### Films that contain silicon: minimum direct gap and electron affinity from calculation

Using Quantum ESPRESSO, the minimum direct gap and electron affinity of the 8 films that contain silicon collected in this table were computed with PBEsol.

| crystal | crystal structure | film | minimum direct gap (eV) | electron affinity (eV) |
|---|---|---|---|---|
| ZnSi2SnO6(001) | C2/c | 5.1 Å | 4.04 | 2.813 |
| Zr3Si3Br2N6F4(010) | – | 7 Å, Br at the surface | 2.82 | 3.039 |
| Zr3Si3N6Cl2F4(010) | – | 7 Å, Cl at the surface | 2.81 | 3.169 |
| ZnSiO3(001) | C2/m | 5.5 Å | 2.51 | 4.609 |
| SiGe(001) | Pmma | 5.5 Å, H-capped | 1.79 | 3.416 |
| Si3Ge2Sn(100) | Imm2 | 6.0 Å, H-capped | 1.01 | 3.501 |
| ZnSiCS(11-20) | R3m | 8.2 Å | 0.96 | 4.111 |
| Si7Sn(010) | Cmm2 | 19.0 Å, H-capped | 0.28 | 3.977 |

Of all entries, ZnSi2SnO6(001) has the smallest electron affinity at 2.813 eV, whereas ZnSiO3(001) reaches 4.609 eV, the largest electron affinity listed. Crystals with a larger electron affinity tend to have a smaller minimum direct gap. An exception is ZnSiO3(001): its electron affinity (4.609 eV) is larger than that of Si3Ge2Sn(100) (3.501 eV), yet its minimum direct gap, 2.51 eV, is larger than that of Si3Ge2Sn(100) (1.01 eV).